Calculations with RPBE in the unnamed plane-wave code give the bulk moduli shown here. The set holds 12 crystals of two elements. The mean atomic mass is not a calculated result. It follows from the formula.

\begin{tabular}{lrrr}
\hline
crystal & structure & bulk modulus (GPa) & mean atomic mass (u) \\
\hline
PdIn & CsCl type & 95 & 110.62 \\
LaSe & rock salt & 63 & 108.94 \\
AuAl2 & fluorite & 99 & 83.64 \\
PtAl2 & fluorite & 124 & 83.01 \\
NiAs & NiAs type & 123 & 66.81 \\
RuAl & CsCl type & 194 & 64.03 \\
CoAl & CsCl type & 169 & 42.96 \\
NiAl & CsCl type & 149 & 42.84 \\
SrF2 & fluorite & 55 & 41.87 \\
NiSi2 & fluorite & 139 & 38.29 \\
K2O & antifluorite & 22 & 31.40 \\
CaC6 & R-3m & 85 & 16.02 \\
\hline
\end{tabular}

Compare mean atomic mass with bulk modulus. No clear pattern emerges in this table. Group the crystals by whether they contain aluminium. There are 5 that do, with a mean bulk modulus of 147 GPa. The others have a mean of 83 GPa.